Each row of the table belongs to one of 12 films that contain nitrogen and shows its mean nearest-neighbour distance and electron affinity, as VASP 6.6.1 calculates them with r2SCAN.

| crystal | crystal structure | film | mean nearest-neighbour distance (Å) | electron affinity (eV) |
|---|---|---|---|---|
| HfMoN2O2(110) | C2/m | 3.7 Å | 1.90 | 4.2 |
| Ca2AuN(110) | Cmcm | 10.3 Å | 2.45 | 2.4 |
| InN(110) | zinc blende | 3.5 Å | 2.05 | 4.2 |
| NbN(110) | I4_1md | 7.1 Å | 2.13 | 2.5 |
| Ga2AsN(11-20) | R3m | 7.2 Å | 2.04 | 4.3 |
| B2PN(11-20) | R3m | 8.6 Å | 1.63 | 4.4 |
| MgGeN2(11-20) | R3m | 9.6 Å | 1.85 | 4.0 |
| ScBN2(001) | C2/m | 4.9 Å | 1.66 | 4.5 |
| Hf2N2O(001) | C2/c | 7.2 Å | 2.05 | 3.9 |
| YScInN3(110) | I4mm | 4.7 Å | 2.23 | 2.7 |
| ScInN2(010) | Pmc2_1 | 12.2 Å | 2.09 | 3.9 |
| Si2SnN4(010) | P2_1/m | 6.1 Å | 1.72 | 5.1 |

The electron affinity ranges from 2.4 eV for Ca2AuN(110) to 5.1 eV for Si2SnN4(010). Crystals with a larger mean nearest-neighbour distance mostly have a smaller electron affinity.

The tendency does not hold for Ga2AsN(11-20) and MgGeN2(11-20). Although Ga2AsN(11-20) has a larger mean nearest-neighbour distance (2.04 Å against 1.85 Å), its electron affinity is larger than that of MgGeN2(11-20) (4.3 eV against 4.0 eV). Si2SnN4(010) and B2PN(11-20) also break the tendency: Si2SnN4(010) has the larger mean nearest-neighbour distance, 1.72 Å against 1.63 Å, but its electron affinity of 5.1 eV is larger than the 4.4 eV of B2PN(11-20).